**Computed values: density and density of states near the Fermi level of crystals of space group Amm2**

This table holds calculated density and density of states near the Fermi level for 14 crystals of space group Amm2. The method was PBE, run in the unnamed code.

| crystal | density (g/cm³) | DOS within 0.2 eV of the Fermi level (states/eV per atom) |
|---|---|---|
| Sr4Ga2PN | 3.837 | 0.5 |
| ZrHf3P3C | 9.040 | 0.3 |
| HfTiFe2H2 | 9.059 | 0.8 |
| Hf3CoPd2Ge3 | 11.440 | 0.6 |
| ZrWSi2Ge2 | 8.291 | 0.4 |
| TiNbSi4 | 4.767 | 0.4 |
| In4Ag3 | 8.190 | 0.4 |
| ZrHf3CN3 | 11.701 | 0.3 |
| HfVSi4 | 6.398 | 0.6 |
| TiAl2CoAg2 | 6.823 | 0.6 |
| NaLaNi2O4 | 5.296 | 0.4 |
| Ga3Au | 8.942 | 0.4 |
| Al2Sb2AsP3 | 3.777 | 0.4 |
| Ga4Ag3 | 7.742 | 0.3 |

ZrHf3CN3 has the highest density in the table, at 11.701 g/cm³. Al2Sb2AsP3 has the lowest, at 3.777 g/cm³. No clear trend links the density to the density of states near the Fermi level in these crystals. Split the table in two. The 5 crystals that contain hafnium average 9.528 g/cm³ in density. The others average 6.407 g/cm³.

Calculated with PBE, volumes usually exceed measured ones slightly. Densities fall slightly below measurement.